Below are distance to the site's neighbours and change in volume per atom for 11 point defects in crystals that contain aluminium. All numbers come from our own r2SCAN calculations in the unnamed plane-wave code.

```
crystal     crystal structure                                                                defect  mean distance to neighbours (Å)  change in volume (%)
AlAgO2                 Pna2_1                                            Pb-doped, cell of 32 atoms                             2.15                   4.4
AlIn3S6                    R3                                            Sn-doped, cell of 40 atoms                             2.64                   2.5
AlN                  wurtzite                                            In-doped, cell of 48 atoms                             2.10                   1.8
MgAlInO4                  R3m                                            Si-doped, cell of 28 atoms                             1.76                   1.2
AlAgS2                   P3m1                                            Cd-doped, cell of 36 atoms                             2.66                   1.1
Al8SbAs7                   C2                                                              3.57% Sn                             2.64                   0.9
TaNbAl6                  Cmmm  Zr-doped, −0.75% biaxial strain in the (010) plane, cell of 32 atoms                             2.84                   0.7
TiTaAl2                  P2/m                                            Cd-doped, cell of 36 atoms                             2.93                   0.7
AlP               zinc blende                                            Mo-doped, cell of 54 atoms                             2.41                   0.2
Mg2AlAgTe4              I-42m                                            As-doped, cell of 40 atoms                             2.55                  -1.2
Al2Ga2As3P              P-4m2                                             C-doped, cell of 32 atoms                             2.01                  -3.4
```

Among these crystals, Cd-doped TiTaAl2 shows the largest distance to the site's neighbours (2.93 Å), while Si-doped MgAlInO4 shows the smallest (1.76 Å). The change in volume per atom does not follow the distance to the site's neighbours in any clear way here.